Density and band gap of crystals that contain iodine

Calculations with r2SCAN in VASP provided the density and band gap of the 13 crystals that contain iodine in the table.

\begin{tabular}{lrr}
\hline
crystal & density (g/cm³) & band gap (eV) \\
\hline
CuI (rock salt) & 6.79 & 0.0 \\
HgI2 (fluorite) & 6.67 & 0.0 \\
Ag2IBr (P4/mmm) & 6.61 & 1.0 \\
AgI (zinc blende) & 5.50 & 1.8 \\
AgI2 (P-4m2) & 5.32 & 0.0 \\
CdI2 (P-3m1) & 5.25 & 2.8 \\
NaI (NiAs type) & 3.69 & 4.4 \\
NaI (I4/mmm) & 3.67 & 4.4 \\
CsI (rock salt) & 3.62 & 4.4 \\
Na2IBr (R-3m) & 3.51 & 4.1 \\
NaI (P6\_3/mmc) & 3.03 & 4.2 \\
KI (P6\_3/mmc) & 2.48 & 4.3 \\
KI (zinc blende) & 2.21 & 4.5 \\
\hline
\end{tabular}

Of the crystals in the table, CuI has the highest density (6.79 g/cm³) and KI (zinc blende) the lowest density (2.21 g/cm³). With some exceptions, the crystals with a higher density are those with a smaller band gap. An exception is NaI (NiAs type): its density is higher than that of Na2IBr (3.69 g/cm³ against 3.51 g/cm³), yet its band gap is larger (4.4 eV against 4.1 eV). NaI (I4/mmm) and NaI (P6_3/mmc) also depart from the trend. NaI (I4/mmm) has the higher density (3.67 g/cm³ against 3.03 g/cm³) but the larger band gap (4.4 eV against 4.2 eV). Grouping the table by whether the crystals contain silver gives a mean density of 5.81 g/cm³ for those 3 crystals and 4.09 g/cm³ for the others. The density is almost equal for AgI2 and CdI2, at 5.32 g/cm³ and 5.25 g/cm³. The band gap, in contrast, is 0.0 eV for AgI2 and 2.8 eV for CdI2.